Crystals of space group P3m1 that contain germanium: shear modulus, elastic constant C44, bulk modulus and formation energy

For 10 crystals of space group P3m1 that contain germanium, shear modulus, elastic constant C44, bulk modulus and formation energy were calculated with PET-OMat-S using UPET and are tabulated below.

\begin{tabular}{lrrrr}
\hline
crystal & shear modulus (GPa) & C44 (GPa) & bulk modulus (GPa) & formation energy (eV/atom) \\
\hline
CdGeBiN & 12 & 4.14 & 46.56 & 0.35 \\
CdGeAsN & 30 & 18.37 & 65.79 & 0.12 \\
Ge11Pb5 & 21 & 19.60 & 42.03 & 0.22 \\
Ge3Pb & 23 & 21.00 & 44.02 & 0.19 \\
Co6Pt2SiGe3 & 30 & 38.45 & 155.60 & -0.19 \\
Co6Ni2SiGe3 & 39 & 39.79 & 189.54 & -0.20 \\
Si7Ge5 & 52 & 44.92 & 71.79 & 0.03 \\
Si3Ge & 56 & 48.53 & 77.09 & 0.02 \\
Si4GeSn2C5 & 79 & 65.19 & 137.66 & 0.35 \\
Si4GeC5 & 175 & 148.36 & 199.83 & -0.12 \\
\hline
\end{tabular}

The bulk modulus ranges from 42.03 GPa for Ge11Pb5 to 199.83 GPa for Si4GeC5. Crystals with a higher shear modulus mostly have a higher bulk modulus. Si7Ge5 is an exception: its shear modulus is higher than that of Co6Pt2SiGe3 (52 GPa against 30 GPa), yet its bulk modulus is lower (71.79 GPa against 155.60 GPa). Likewise, Si3Ge has a higher shear modulus than Co6Ni2SiGe3 (56 GPa against 39 GPa), and its bulk modulus (77.09 GPa) is nonetheless lower than that of Co6Ni2SiGe3 (189.54 GPa). Averaged over the 6 crystals that contain silicon, the bulk modulus is 138.59 GPa. Over the others it is 49.60 GPa.